### Computed Debye temperature, Poisson's ratio, longitudinal speed of sound and lattice parameter a for selected crystals of space group P-43m that contain lead

For this exercise, the Debye temperature, Poisson's ratio, longitudinal speed of sound and lattice parameter a of 6 crystals of space group P-43m that contain lead were calculated with MACE-MPA-0, using MACE 0.3.16, and collected in the table below.

```
crystal      elastic Debye temperature (K)  Poisson's ratio  longitudinal speed of sound (km/s)  a (Å)
Ti4Pt4SnPb3                            222             0.36                                3.87  6.315
GeSn3Pb4                               108             0.37                                2.37  6.686
Ti4Pt4Sn3Pb                            254             0.34                                4.23  6.256
Ge4SnPb3                               144             0.33                                2.68  6.301
GePb4C3                                204             0.33                                3.37  5.613
V4Ni4Si3Pb                             384             0.33                                5.55  5.618
```

The table showed a tendency for the lattice parameter a to be larger in crystals whose Poisson's ratio was higher. This did not hold for Ti4Pt4Sn3Pb and Ge4SnPb3. Although the Poisson's ratio was higher for Ti4Pt4Sn3Pb (0.34) than for Ge4SnPb3 (0.33), the lattice parameter a of Ti4Pt4Sn3Pb (6.256 Å) was smaller than that of Ge4SnPb3 (6.301 Å). Of all entries, GeSn3Pb4 had the largest lattice parameter a (6.686 Å) and GePb4C3 the smallest lattice parameter a (5.613 Å).